The values of Young's modulus, Debye temperature and bulk modulus in this table are calculated, not measured. They come from PBEsol runs in the unnamed plane-wave code for 14 crystals that contain zirconium.

```
crystal      structure  Young's modulus (GPa)  elastic Debye temperature (K)  bulk modulus (GPa)
ZrInAgTe3       P2_1/m                     48                            181                32.7
ZrTaV4           F-43m                     48                            189               179.4
ZrTiO4          P6_3mc                     42                            299                88.6
ZrTiAg          P4/nmm                    116                            306               119.1
Zr2Ti2CuAg        P4mm                    117                            320               119.6
Zr6TeSe5         P-62m                    189                            390               124.8
Zr3Al3Cu2Pt      P-62m                    197                            417               142.9
ZrAlWC           P-6m2                    270                            472               173.6
ZrHfO4            Cmmm                    257                            525               216.0
MgZrTiO5        Cmc2_1                    171                            574               157.4
ZrSi2             Cmcm                    246                            587               135.3
ZrTiO2            P321                    321                            665               222.6
ZrVN2            P-3m1                    412                            745               267.0
ZrB2            P6/mmm                    551                            946               250.7
```

The bulk modulus ranges from 32.7 GPa for ZrInAgTe3 to 267.0 GPa for ZrVN2. Crystals with a higher bulk modulus mostly have a higher Young's modulus as well. The tendency has exceptions. ZrTaV4 has a higher bulk modulus than Zr6TeSe5, at 179.4 GPa against 124.8 GPa. Yet its Young's modulus is lower, at 48 GPa against 189 GPa. Averaged over the 3 crystals that contain silver, the bulk modulus is 90.5 GPa. Averaged over all others, it is 178.0 GPa.